This report covers 7 crystals of space group Pnma that contain selenium. Their band gaps were obtained from PBE calculations carried out with GPAW 26.7.0. Before these calculations, the structures had already been relaxed with PBEsol. The mean atomic mass is not a calculated property here. It is taken straight from the composition given by the formula.

```
crystal	band gap (eV)	mean atomic mass (u)
TiSe	0.00	63.42
SnSe	0.00	98.84
GeSe	0.39	75.80
Bi2Se3	0.95	130.97
Bi2SeS2	1.01	112.21
Bi2Se2S	1.18	121.59
SnSeO4	2.72	43.61
```

In this table the band gap and the mean atomic mass show no clear relation to each other. As a rule, PBE underestimates band gaps compared with measurement.